**Calculated defect formation energy and maximum gap near the Fermi level of point defects in crystals that contain molybdenum**

Given below: defect formation energy and maximum gap near the Fermi level of 7 point defects in crystals that contain molybdenum. All values were calculated with PBE, using CP2K.

| crystal | crystal structure | defect | defect formation energy (eV) | max. gap near the Fermi level (eV) |
|---|---|---|---|---|
| MgMoH2O5 | P-1 | Mg vacancy, cell of 35 atoms | 8.2 | 3.5 |
| W2MoS6 | – | S-on-Mo antisite, sheet, cell of 36 atoms | 6.2 | 0.6 |
| WMoPb2O8 | I-4 | Pb vacancy (site 2 of 2), cell of 23 atoms | 5.4 | 2.0 |
| MoTeSe | – | Se-on-Mo antisite, sheet, cell of 36 atoms | 4.2 | 0.6 |
| Cd2WMoO8 | P2 | O vacancy (site 1 of 4), cell of 23 atoms | 3.6 | 1.4 |
| Sr2MgMoO6 | I4/m | Sr-on-Mg antisite, cell of 40 atoms | 2.4 | 2.1 |
| WMoS4 | – | Mo-on-W antisite, sheet, cell of 36 atoms | -0.1 | 1.6 |

For the 4 crystals that contain oxygen, the maximum gap near the Fermi level averages 2.2 eV. For the remaining crystals it averages 0.9 eV. Sorting by defect formation energy gives no clear order in the maximum gap near the Fermi level.

All defects are taken as neutral. The energies refer to exchange of atoms with the pure elements.